Calculated maximum shift of a host atom and maximum atomic spin moment of point defects in crystals that contain iron

Calculations with PBEsol in VASP gave maximum shift of a host atom and maximum atomic spin moment for 12 point defects in crystals that contain iron. The results are listed below.

| crystal | crystal structure | defect | max. shift of a host atom (Å) | max. spin moment of an atom (μB) |
|---|---|---|---|---|
| AlFeCo2 | Heusler | Co-on-Al antisite, cell of 32 atoms | 0.02 | 2.671 |
| ScHfFe4 | F-43m | Fe vacancy, cell of 23 atoms | 0.04 | 1.607 |
| FePd | NiAs type | Pd vacancy, cell of 35 atoms | 0.05 | 2.880 |
| FePt | P4/mmm | Pt vacancy, cell of 31 atoms | 0.06 | 2.906 |
| FeCo2Si | Heusler | Fe-on-Si antisite, cell of 32 atoms | 0.06 | 2.639 |
| Fe3Sn | P6_3/mmc | Fe-on-Sn antisite, cell of 24 atoms | 0.10 | 2.734 |
| Fe2Se3O9 | P6_3/m | O interstitial, cell of 29 atoms | 0.15 | 3.949 |
| FeCo2WSb2 | Pmma | Co vacancy (next to 2 Fe, 5 Sb and 4 W), cell of 23 atoms | 0.22 | 2.500 |
| FeBO3 | R-3c | Fe vacancy, cell of 39 atoms | 0.28 | 3.790 |
| ZnFe5O8 | F-43m | Fe vacancy (6-fold site), cell of 27 atoms | 0.30 | 3.655 |
| GdScFe4 | F-43m | Gd vacancy, cell of 23 atoms | 0.38 | 6.642 |
| Mn2FeSe2S | P3m1 | Se vacancy (next to 3 Fe and 3 Mn), cell of 23 atoms | 0.50 | 3.828 |

A larger maximum shift of a host atom mostly goes with a larger maximum atomic spin moment. Compare the Co vacancy in FeCo2WSb2 and the Pd vacancy in FePd. For the Co vacancy in FeCo2WSb2, the maximum shift of a host atom is 0.22 Å, for the Pd vacancy in FePd it is 0.05 Å. So the maximum shift of a host atom of the Co vacancy in FeCo2WSb2 is larger. But the maximum atomic spin moment of the Co vacancy in FeCo2WSb2, 2.500 μB, is smaller than that of the Pd vacancy in FePd, 2.880 μB.